The table below lists the volume per atom and density of 7 crystals of space group P6/mmm that contain tin, all calculated with PBE in VASP.

```
crystal	volume per atom (Å³)	density (g/cm³)
CoSn	17.12	8.615
Cu3Sn2	20.80	6.833
MoSn	21.22	8.399
AgSn2	24.88	7.682
BeSn2S3	26.34	3.600
CuSn4	36.02	4.964
Rb2Sn	42.97	3.731
```

In general, the density goes down as the volume per atom goes up, although not in every case. One case that goes against this is MoSn compared with Cu3Sn2. With a volume per atom of 21.22 Å³ against 20.80 Å³, MoSn has the larger volume per atom, but its density of 8.399 g/cm³ is higher than the 6.833 g/cm³ of Cu3Sn2.

Even though MoSn has the larger volume per atom, it is denser than Cu3Sn2. This is because its atoms are heavier on average, 107 u against 86 u, and density is mean atomic mass divided by volume per atom. The largest volume per atom we found belongs to Rb2Sn, at 42.97 Å³. The smallest belongs to CoSn, at 17.12 Å³.